Crystals of space group P4/nmm and their calculated net spin moments per atom

The following values of net spin moments per atom were obtained from LDA calculations in SIESTA for 8 crystals of space group P4/nmm. The crystal structures had been relaxed with PBEsol before these calculations. Unlike the other columns, the mean atomic mass is not calculated but taken from the formula.

```
crystal	mean atomic mass (u)	net moment per atom (μB)
LiMnAs	46	0.000
CaMnAsF	47	0.000
BaMnAsF	72	0.000
MnInNiCu	73	0.948
CoPdGe	79	0.128
Co2Sb	80	0.413
TiMnCo4Pb2	94	0.865
MnPtSb	124	1.235
```

For BaMnAsF and MnInNiCu, the mean atomic mass is nearly equal (72 u and 73 u), while the net spin moment per atom differs markedly (0.000 μB and 0.948 μB). Crystals with a higher mean atomic mass tend to have a larger net spin moment per atom as well.

One exception concerns Co2Sb and MnInNiCu. The mean atomic mass is higher for Co2Sb (80 u) than for MnInNiCu (73 u), while the net spin moment per atom of Co2Sb, at 0.413 μB, is smaller than that of MnInNiCu, at 0.948 μB. Among the crystals listed, 3 contain arsenic. Their mean net spin moment per atom is 0.000 μB, compared with 0.718 μB for the rest.